# Density, formation energy and volume per atom of crystals that contain scandium

For 8 crystals that contain scandium we calculated the density, formation energy and volume per atom with PBE, using Quantum ESPRESSO. The results are collected in the table below.

| crystal | structure | density (g/cm³) | formation energy (eV/atom) | volume per atom (Å³) |
|---|---|---|---|---|
| ScCd3 | P6_3/mmc | 7.290 | −0.23 | 21.764 |
| ScAlCu2O4 | P2/m | 4.694 | −2.16 | 11.630 |
| ScAl5N6 | P31m | 3.263 | −1.43 | 11.193 |
| Sc2Tl | P6_3/mmc | 6.973 | −0.27 | 23.361 |
| Y2ScInN4 | R-3m | 6.067 | −1.24 | 13.466 |
| MgScAu6 | P-6m2 | 14.360 | −0.49 | 18.084 |
| Sc3In2N5 | Immm | 5.970 | −1.00 | 12.086 |
| ScNbO4 | P2/c | 4.713 | −3.07 | 11.854 |

Broadly speaking, the formation energy follows the volume per atom: where one is larger, the other is usually higher. The comparison of ScNbO4 with ScAl5N6 runs counter to this trend. Although ScNbO4 has the larger volume per atom of the two (11.854 Å³ against 11.193 Å³), its formation energy is lower (−3.07 eV/atom against −1.43 eV/atom).